## Calculated minimum direct gaps of crystals of three elements

The minimum direct gaps of 10 crystals of three elements were calculated with HSE06@PBE in GPAW, and the results are collected in the following table. The calculations were done on structures relaxed beforehand with a separate method, PBEsol. The mean atomic mass is fixed by the formula, so it is not among the calculated results.

```
crystal,structure,mean atomic mass (u),minimum direct gap (eV)
AlAuO2,P6_3/mmc,64.0,2.451
Al4As3P,I-42m,45.5,2.117
ZnPbS2,P-4m2,84.2,2.206
BPC2,Pmm2,16.5,1.708
GaInS3,C2/m,56.1,1.190
Cs2BrF,P4/mmm,91.2,5.843
HfSnO4,R-3m,60.2,4.515
RbCdF3,cubic perovskite,51.0,6.926
Li2ClF,P4/mmm,17.1,7.871
Ca3HgO4,P4/mmm,48.1,2.340
```

If we compare the mean atomic mass with the minimum direct gap, no clear pattern emerges from these crystals. If we split the table, the 3 crystals that contain fluorine come to a mean minimum direct gap of 6.880 eV, and the remaining ones to 2.361 eV.